### A comparison of elastic constant C44 and Young's modulus across crystals that contain rhodium

For this report I calculated the elastic constant C44 and Young's modulus of 16 crystals that contain rhodium, using MACE-MPA-0 in MACE, and the results are gathered in the table below.

```
crystal                C44 (GPa)  Young's modulus (GPa)
LaInRh2Sn (I4mm)           11.53                     36
CoNiRh4S8 (F-43m)          38.38                    107
CaZnRh4O8 (F-43m)          40.37                     82
Cu2PtRh (P3m1)             46.02                    173
ZnCdRh4O8 (F-43m)          51.51                    116
NbRh (P4/mmm)              79.45                    199
Co8RhRu (P3m1)             82.33                    263
AlAgRhRu (F-43m)           60.47                    138
AlCoCuRh (F-43m)          107.98                    178
HfAlCoRh (P4mm)            79.46                    147
RhBiSO2 (P4mm)              6.27                     59
Al6RhIr5 (P4/mmm)         130.90                    287
PtRhSi (half-Heusler)      56.99                    206
LiRhO2 (R-3m)              34.91                    111
Co4Rh (I4/mmm)            145.07                    267
Fe5Rh4Ir (P4/m)           116.11                    156
```

In most cases a higher elastic constant C44 goes with a higher Young's modulus. Fe5Rh4Ir goes against this. Its elastic constant C44 is higher than that of PtRhSi (116.11 GPa against 56.99 GPa), yet its Young's modulus is lower (156 GPa against 206 GPa).

A further exception is found with AlAgRhRu and Cu2PtRh. Here AlAgRhRu has the higher elastic constant C44 (60.47 GPa against 46.02 GPa), yet its Young's modulus is lower than that of Cu2PtRh (138 GPa against 173 GPa). The 4 crystals that contain oxygen have a mean Young's modulus of 92 GPa, whereas the others have a mean of 180 GPa.